### Crystals of space group Amm2: calculated formation energy and maximum zone-centre phonon frequency without LO shift

Here are the formation energy and maximum zone-centre phonon frequency without LO shift I got for 9 crystals of space group Amm2. All values were calculated in UPET 0.3.1 with PET-OMAD-S.

| crystal | formation energy (eV/atom) | max. phonon at Γ, no LO shift (cm⁻¹) |
|---|---|---|
| Si5C3 | 0.4552 | 828.87 |
| Nb3Zn4W3 | 0.1751 | 338.24 |
| In4SiPbP4 | 0.1032 | 464.65 |
| Hg4TeSe2S | -0.1606 | 231.52 |
| BaHfPt2 | -0.5810 | 150.05 |
| SrHfPt2 | -0.6990 | 177.37 |
| CaHfPt2 | -0.8699 | 251.05 |
| ZrV3CN3 | -1.1505 | 749.13 |
| ZrHf3N2 | -1.3953 | 546.17 |

- I could not see any clear link between the formation energy and the maximum zone-centre phonon frequency without LO shift in these results.
- Of all the crystals in the table, Si5C3 came out with the highest formation energy, 0.4552 eV/atom, while ZrHf3N2 came out with the lowest formation energy, -1.3953 eV/atom.
- Down one group, the formation energy increased at each step, as the series CaHfPt2 -0.8699 eV/atom, SrHfPt2 -0.6990 eV/atom, BaHfPt2 -0.5810 eV/atom showed.
- I split the table into the 4 crystals that contain hafnium and the remainder. The mean formation energy was -0.8863 eV/atom for the first group and -0.1155 eV/atom for the second.

These results said nothing about whether each crystal can actually be made. Some of them exist only on paper.